## Crystals that contain carbon: formation energy, volume per atom and density

For 16 crystals that contain carbon, the table reports the formation energy, volume per atom and density, computed at the PBE level in CP2K 2026.2. The mean atomic mass is not a calculated result. It follows directly from the chemical formula.

```
crystal,formation energy (eV/atom),mean atomic mass (u),volume per atom (Å³),density (g/cm³)
TiCO4 (Cmmm),-0.91,20.65,8.56,4.0
Ti2TaSiC2 (P-6m2),-0.81,54.80,12.33,7.4
Ti3V3C2N4 (C2/m),-1.22,31.37,9.32,5.6
TaSi3Ge2C2 (P3m1),0.18,54.31,14.49,6.2
NbMoCN (Pmm2),-0.61,53.72,10.82,8.2
Si2Ge3Pb2C (Pmm2),0.38,87.56,23.97,6.1
TaGaC2 (R3m),0.22,68.67,13.64,8.4
Ga4C (Pm-3m),0.66,58.18,16.90,5.7
Cr2C (CdI2 type),-0.04,38.67,9.83,6.5
Si2Sn3C3 (P3m1),0.36,56.04,16.85,5.5
ZrSi4SnC4 (Imm2),0.11,37.03,13.33,4.6
Ti3CN2 (C2/m),-1.53,30.60,9.80,5.2
HfTi2C3 (C2/m),-0.93,51.71,10.91,7.9
SnC (wurtzite),0.88,65.36,16.75,6.5
Zr5Al2C3 (R-3m),-0.78,54.61,16.74,5.4
Mo6C5 (C2/m),0.01,57.80,11.46,8.4
```

SnC shows the highest formation energy in the set, 0.88 eV/atom, while Ti3CN2 shows the lowest, −1.53 eV/atom. In general, a larger volume per atom is accompanied by a higher formation energy, with some exceptions.

The tendency does not hold for Ti2TaSiC2 and Cr2C. Although the volume per atom of Ti2TaSiC2 is larger (12.33 Å³ compared with 9.83 Å³), its formation energy, −0.81 eV/atom, is lower than that of Cr2C, −0.04 eV/atom. A further exception concerns Zr5Al2C3 and ZrSi4SnC4. Zr5Al2C3 has the larger volume per atom (16.74 Å³ against 13.33 Å³), yet its formation energy is lower (−0.78 eV/atom against 0.11 eV/atom). Separating the 5 crystals that contain titanium from the others gives mean values of the formation energy of −1.08 eV/atom and 0.12 eV/atom, respectively.